Table of gap between filled and empty levels and maximum atomic spin moment for point defects in crystals that contain germanium

Consider 13 point defects in crystals that contain germanium. For each of them, gap between filled and empty levels and maximum atomic spin moment were calculated with r2SCAN+rVV10, using the unnamed plane-wave code, and the results are collected in the table. These values were computed on structures relaxed beforehand with r2SCAN.

```json
[
  {"crystal": "Al2Ga2GeO8", "crystal structure": "C2/m", "defect": "N-doped, cell of 26 atoms", "gap between filled and empty levels (eV)": 2.056, "max. spin moment of an atom (μB)": 0.6},
  {"crystal": "Si2GeO6", "crystal structure": "C2", "defect": "Ge vacancy, cell of 35 atoms", "gap between filled and empty levels (eV)": 1.409, "max. spin moment of an atom (μB)": 0.7},
  {"crystal": "GeS2", "crystal structure": "Fdd2", "defect": "Br-doped, cell of 36 atoms", "gap between filled and empty levels (eV)": 0.905, "max. spin moment of an atom (μB)": 0.2},
  {"crystal": "GeBi2O5", "crystal structure": "Cmc2_1", "defect": "F interstitial, cell of 33 atoms", "gap between filled and empty levels (eV)": 0.374, "max. spin moment of an atom (μB)": 0.3},
  {"crystal": "ZnCu2GeS4", "crystal structure": "I-42m", "defect": "3.12% Cl", "gap between filled and empty levels (eV)": 0.336, "max. spin moment of an atom (μB)": 0.2},
  {"crystal": "SiGe3O8", "crystal structure": "C2/m", "defect": "Ge vacancy (site 1 of 2), cell of 47 atoms", "gap between filled and empty levels (eV)": 0.265, "max. spin moment of an atom (μB)": 0.6},
  {"crystal": "Ga4GeO8", "crystal structure": "C2/m", "defect": "Cd-doped, cell of 26 atoms", "gap between filled and empty levels (eV)": 0.026, "max. spin moment of an atom (μB)": 0.2},
  {"crystal": "Ge3N4", "crystal structure": "P31c", "defect": "N vacancy (site 2 of 4), cell of 27 atoms", "gap between filled and empty levels (eV)": 0.000, "max. spin moment of an atom (μB)": 0.1},
  {"crystal": "Ge", "crystal structure": "P4_32_12", "defect": "Mn-doped, cell of 48 atoms", "gap between filled and empty levels (eV)": 0.000, "max. spin moment of an atom (μB)": 3.8},
  {"crystal": "Ge2SnO6", "crystal structure": "C2/c", "defect": "Ga-doped, cell of 36 atoms", "gap between filled and empty levels (eV)": 0.000, "max. spin moment of an atom (μB)": 0.2},
  {"crystal": "GeNi2O4", "crystal structure": "spinel", "defect": "Bi-doped, cell of 28 atoms", "gap between filled and empty levels (eV)": 0.000, "max. spin moment of an atom (μB)": 1.7},
  {"crystal": "Si3Ge6SnPb2", "crystal structure": "P31m", "defect": "Pb vacancy, cell of 35 atoms", "gap between filled and empty levels (eV)": 0.000, "max. spin moment of an atom (μB)": 0.0},
  {"crystal": "SiGe4", "crystal structure": "I-4m2", "defect": "Mn-doped, cell of 30 atoms", "gap between filled and empty levels (eV)": 0.000, "max. spin moment of an atom (μB)": 3.6}
]
```

Comparing maximum atomic spin moment with gap between filled and empty levels row by row, no consistent pattern appears.